## Estimated Vickers hardness and band gap for a set of crystals of space group P-43m

We calculated estimated Vickers hardness and band gap for 14 crystals of space group P-43m with r2SCAN. GPAW 26.7.0 was used for all runs. The results are listed below.

```
crystal   estimated Vickers hardness (GPa)  band gap (eV)
Al3InP4                               6.97           2.07
Ge5C3                                16.30           0.00
GaIn3As4                              4.91           0.22
In4SbAs3                              3.94           0.00
SnC7                                 31.06           1.61
Si3C5                                35.01           1.71
Ge7C                                  9.09           0.00
Al4As3P                               7.01           1.71
Al4SbP3                               6.87           0.93
Si7C                                 12.30           0.00
Al3GaSb4                              5.01           0.79
In4SbP3                               4.61           0.35
Si5Ge3                                9.66           0.71
Si7Ge                                10.09           0.60
```

Averaged over the 4 crystals that contain aluminium, the band gap is 1.38 eV. Over the remaining crystals it is 0.52 eV. In this table the band gap and the estimated Vickers hardness show no clear relation.